The table lists 12 films with (001) faces that contain tin. For each, it gives the work function and surface energy. The values were calculated with PBE in CP2K.

```
crystal         crystal structure    film  work function (eV)  surface energy (J/m²)
BaSn(001)                    Cmcm  14.2 Å                2.91                  0.475
InSn2(001)                   P2_1   9.0 Å                3.87                  0.350
Ni3Sn4(001)                  C2/m  10.2 Å                4.17                  0.820
InAuSn(001)                  C2/m  11.6 Å                4.18                  0.350
PtSn4(001)                   Ccce  13.1 Å                4.20                  0.584
Sn(001)                  I4_1/amd   8.9 Å                4.20                  0.457
Ni3Sn2Sb2(001)               C2/m  15.5 Å                4.21                  0.614
Cd2Ni3Sn2(001)               C2/m   9.8 Å                4.23                  0.752
Ti3Sn(001)                   Cmcm   4.7 Å                4.35                  1.488
Ni3Ag2Sn2(001)               C2/m   5.1 Å                4.35                  1.031
SnSb(001)               rock salt   9.3 Å                4.45                  0.310
HfSnSe4(001)               I4_1/a  13.7 Å                5.94                  0.320
```

Knowing the work function did not help to predict the surface energy here. The two were not clearly related. The work function was largest for HfSnSe4(001) (5.94 eV) and smallest for BaSn(001) (2.91 eV).